Outward shift of the neighbours, defect formation energy and density of states near the Fermi level of point defects in crystals that contain gold

The table gives calculated values for 11 point defects in crystals that contain gold. It shows the outward shift of the neighbours, defect formation energy and density of states near the Fermi level. We used PBE in Quantum ESPRESSO 7.5 for all of them.

| crystal | crystal structure | defect | mean outward shift of neighbours (Å) | defect formation energy (eV) | DOS within 0.4 eV of the Fermi level (states/eV per atom) |
|---|---|---|---|---|---|
| LiZn2Au | Heusler | Au-on-Zn antisite, cell of 32 atoms | 0.043 | 0.07 | 0.263 |
| ZnAu | CsCl type | Zn vacancy, cell of 31 atoms | -0.050 | 0.10 | 0.256 |
| MnAuSn | half-Heusler | Sn-on-Mn antisite, cell of 24 atoms | 0.049 | 0.30 | 0.328 |
| Au2Pd | I4/mmm | Pd vacancy, cell of 26 atoms | -0.037 | 0.62 | 0.432 |
| Sr2AgAuP2 | P-6m2 | P-on-Ag antisite, cell of 24 atoms | 0.056 | 0.78 | 0.129 |
| ScAu3 | P6_3/mmc | Au vacancy, cell of 23 atoms | -0.042 | 0.99 | 0.537 |
| Li2AuGe | F-43m | Li vacancy (next to 4 Au and 4 Li), cell of 31 atoms | -0.269 | 1.12 | 0.275 |
| ScAuGe | P6_3mc | Ge-on-Au antisite, cell of 36 atoms | -0.042 | 1.88 | 0.356 |
| MgAu | CsCl type | Au-on-Mg antisite, cell of 32 atoms | 0.073 | 2.06 | 0.278 |
| TiAu | P4/nmm | Ti-on-Au antisite, cell of 32 atoms | -0.011 | 2.18 | 0.786 |
| LaAu2 | Imma | La vacancy, cell of 23 atoms | 0.008 | 3.05 | 0.666 |

We see no clear link between the density of states near the Fermi level and the outward shift of the neighbours here. The Li vacancy in Li2AuGe and the Au-on-Mg antisite in MgAu have almost the same density of states near the Fermi level, 0.275 states/eV per atom and 0.278 states/eV per atom. But their outward shift of the neighbours is clearly different: -0.269 Å for the Li vacancy in Li2AuGe and 0.073 Å for the Au-on-Mg antisite in MgAu.